### Density of states near the Fermi level and defect formation energy, calculated for point defects in crystals that contain silicon

The table lists the density of states near the Fermi level and defect formation energy of 13 point defects in crystals that contain silicon, calculated with PBE in Quantum ESPRESSO 7.5.

```
crystal	crystal structure	defect	DOS within 0.4 eV of the Fermi level (states/eV per atom)	defect formation energy (eV)
Ti8Si7Ge	P2/m	Si vacancy (site 3 of 5), cell of 31 atoms	0.69	2.0
NbW2Si6	C2/m	O interstitial, cell of 28 atoms	0.25	0.5
HfTiSi4	Amm2	Si vacancy (next to 2 Hf, 6 Si and 2 Ti), −2.4% biaxial strain in the (010) plane, cell of 29 atoms	0.30	1.2
TiNbSi4	Amm2	Ti-on-Nb antisite, cell of 30 atoms	0.39	-0.5
TiCoSi2Ge2	R3m	Ti interstitial, cell of 25 atoms	0.48	0.3
Si4Ge3C	P-43m	C-on-Ge antisite, cell of 32 atoms	0.11	0.8
BaIn4Si3	P4/mmm	In-on-Si antisite (8-fold site), cell of 32 atoms	0.47	-0.6
VNiSi	half-Heusler	V interstitial, cell of 25 atoms	1.06	0.4
TiCoSi	P-62m	Si vacancy (next to 3 Co and 6 Ti), cell of 26 atoms	0.71	3.4
PdPtSi2	Pmc2_1	Pd-on-Si antisite (next to 4 Pd, 2 Pt and 2 Si), cell of 32 atoms	0.24	0.3
Si2Ge3Sn	P3m1	Ge-on-Si antisite (site 2 of 2), cell of 24 atoms	0.08	-0.1
NbSiC2	P6_3mc	Si vacancy, cell of 31 atoms	0.38	4.1
WSiC2	P6_3mc	W interstitial, cell of 33 atoms	0.39	4.7
```

No clear link between the defect formation energy and the density of states near the Fermi level appears in these data. Values of defect formation energy range from -0.6 eV for the In-on-Si antisite in BaIn4Si3 to 4.7 eV for the W interstitial in WSiC2. All defects are neutral. Their energies refer to atoms exchanged with the pure elements.